The table lists the surface energy and mean nearest-neighbour distance of 9 films that contain nickel, calculated with MACE-MPA-0 in MACE 0.3.16.

| crystal | crystal structure | film | surface energy (J/m²) | mean nearest-neighbour distance (Å) |
|---|---|---|---|---|
| Zr2Ni(101) | I4/mcm | 4.1 Å | 1.72 | 2.548 |
| CoNiPd2(110) | Pmm2 | 6.4 Å | 1.50 | 2.502 |
| NiCu2Ag(110) | P4mm | 5.7 Å | 1.22 | 2.493 |
| Zn3Ni2Cu(110) | P4/mmm | 7.6 Å | 1.37 | 2.492 |
| Al2Ni3Cu3(11-20) | R-3m | 4.1 Å | 1.62 | 2.429 |
| GaNiPdAs(100) | Pmn2_1 | 5.2 Å | 1.00 | 2.394 |
| NbNiSi(110) | half-Heusler | 3.9 Å | 1.97 | 2.354 |
| CoNiAs2(11-20) | P-3m1 | 3.6 Å | 0.74 | 2.311 |
| Ni2Si(110) | antifluorite | 16.9 Å | 1.59 | 2.292 |

The mean nearest-neighbour distance ranges from 2.292 Å for Ni2Si(110) to 2.548 Å for Zr2Ni(101). No consistent trend connects the surface energy with the mean nearest-neighbour distance in the table.